## Defect formation energy and outward shift of the neighbours: results for lead vacancies

The table below lists defect formation energy and outward shift of the neighbours for 8 lead vacancies, calculated with SevenNet-l3i5 in SevenNet.

| crystal | crystal structure | defect | defect formation energy (eV) | mean outward shift of neighbours (Å) |
|---|---|---|---|---|
| PbCO4 | I4_1md | Pb vacancy, cell of 23 atoms | 4.41 | 0.4 |
| Ag5Pb2O6 | P-31m | Pb vacancy, cell of 25 atoms | 4.65 | 0.3 |
| NbAlPb2O6 | P4/mmm | Pb vacancy, cell of 29 atoms | 3.61 | 0.0 |
| PbO2 | Pbcn | Pb vacancy, cell of 23 atoms | 8.91 | 0.0 |
| Pb2TeSe | Cm | Pb vacancy (site 6 of 6), cell of 23 atoms | 1.31 | 0.0 |
| Pb3Te2S | I4/mmm | Pb vacancy (next to 1 S and 5 Te), cell of 29 atoms | 0.92 | −0.1 |
| Ti2CdPb | I4/mmm | Pb vacancy, cell of 31 atoms | 1.59 | −0.1 |
| Ge3Pb | P-4m2 | Pb vacancy, cell of 31 atoms | 1.11 | −0.6 |

The Pb vacancy in PbO2 has the highest defect formation energy, 8.91 eV, and the Pb vacancy in Pb3Te2S the lowest, 0.92 eV. In most pairs of crystals, the one with the higher defect formation energy also has the larger outward shift of the neighbours. An exception: the Pb vacancy in PbO2 has a defect formation energy of 8.91 eV against 4.41 eV for the Pb vacancy in PbCO4, so the higher value, but an outward shift of the neighbours of 0.0 Å against 0.4 Å, which is smaller. Mean defect formation energy is 5.40 eV for the 4 crystals that contain oxygen and 1.23 eV for the rest.

Only neutral defects are considered. The atoms involved are exchanged with the pure elements.